## Mean nearest-neighbour distance and elastic constant C12 for crystals of two elements

SevenNet 0.13.0 calculations with SevenNet-l3i5 give the mean nearest-neighbour distance and elastic constant C12 listed here for 13 crystals of two elements.

```
crystal   structure  mean nearest-neighbour distance (Å)  C12 (GPa)
Te5S3         Pm-3m                                2.999         80
InSe      rock salt                                2.968         29
Pd3Ir    Cu3Au type                                2.781        187
ZnTe       wurtzite                                2.680         36
Ni3Os        I4/mmm                                2.530        314
Si9Sn7          R3m                                2.525         36
Co5Pd         P-6m2                                2.481        181
AlCo2         P-3m1                                2.448        167
InP            R-3m                                2.421         35
Zn3Co      P4_2/mnm                                2.385         87
NiB       CsCl type                                2.149        362
ZrH2         I4/mmm                                2.092        129
GeO2       P4_12_12                                1.763          4
```

Sorting by the mean nearest-neighbour distance leaves the elastic constant C12 without a clear pattern.